**Computed lattice parameter a, lattice parameter b and minimum direct gap of crystals of space group P2_12_12_1**

The table lists lattice parameter a, lattice parameter b and minimum direct gap for 6 crystals of space group P2_12_12_1, calculated at the PBE+D3(BJ) level with VASP 6.6.1.

| crystal | a (Å) | b (Å) | minimum direct gap (eV) |
|---|---|---|---|
| SeF4 | 5.2726 | 5.71 | 4.12 |
| SeCl4 | 6.3178 | 7.04 | 2.31 |
| CdI2O6 | 5.6197 | 5.83 | 3.16 |
| SeBr4 | 6.6964 | 7.43 | 1.48 |
| SF4 | 4.9166 | 5.45 | 4.65 |
| TeF4 | 5.4861 | 5.95 | 3.93 |

The minimum direct gap ranges from 1.48 eV for SeBr4 to 4.65 eV for SF4. The order of the crystals by minimum direct gap is that by lattice parameter a, reversed in full.